**Net spin moments per atom of crystals of three elements from calculation**

We calculate the net spin moments per atom of 8 crystals of three elements with HSE06+D3(BJ), using VASP, and collect the results in the table below. You start from structures that were already relaxed with r2SCAN+D3(BJ). You do not need a calculation for the mean atomic mass, since the formula already gives it.

```
crystal  structure  net moment per atom (μB)  mean atomic mass (u)
VSn3Se8      P-3m1                      0.15                    87
VSnSe4        P2/m                      0.15                    81
CuSnO3        Pmma                      0.20                    46
CuGeO3        Pmma                      0.20                    37
CuSiO3        Pmma                      0.20                    28
NbVSe4         R3m                      0.26                    77
V3SnSe8      P-3m1                      0.29                    75
VPtTe4        P2/m                      0.31                   126
```

In this table the mean atomic mass does not follow the net spin moment per atom in any clear way.